SevenNet-l3i5+D3(BJ) calculations in SevenNet supply the bulk modulus, longitudinal speed of sound and mean nearest-neighbour distance for the 9 crystals of four elements of this table.

| crystal | structure | bulk modulus (GPa) | longitudinal speed of sound (km/s) | mean nearest-neighbour distance (Å) |
|---|---|---|---|---|
| Mg2GeSnO6 | Cc | 88.81 | 5.642 | 1.879 |
| MgScGaO4 | R3m | 156.46 | 7.529 | 1.976 |
| ScGaIn2O6 | R3 | 171.44 | 6.515 | 2.042 |
| Li2Ga2Se3S | C2 | 40.42 | 3.939 | 2.362 |
| Li2CdGeSe4 | I-42m | 39.10 | 3.511 | 2.440 |
| Al3In5As4P4 | Cm | 61.81 | 4.745 | 2.475 |
| CdAg2GeSe4 | I-42m | 52.21 | 3.365 | 2.490 |
| MgCd2HgS4 | Cm | 55.54 | 3.888 | 2.491 |
| MgZn2Cd3Te6 | P3m1 | 41.06 | 3.262 | 2.742 |

The highest bulk modulus is found for ScGaIn2O6 and the lowest for Li2CdGeSe4, with 171.44 GPa and 39.10 GPa. In most cases, a crystal with a higher longitudinal speed of sound also has a higher bulk modulus. Li2Ga2Se3S runs against this: its longitudinal speed of sound is higher than that of CdAg2GeSe4 (3.939 km/s against 3.365 km/s), yet its bulk modulus is lower (40.42 GPa against 52.21 GPa). A mean bulk modulus of 138.90 GPa holds for the 3 crystals that contain oxygen, and one of 48.36 GPa for the others.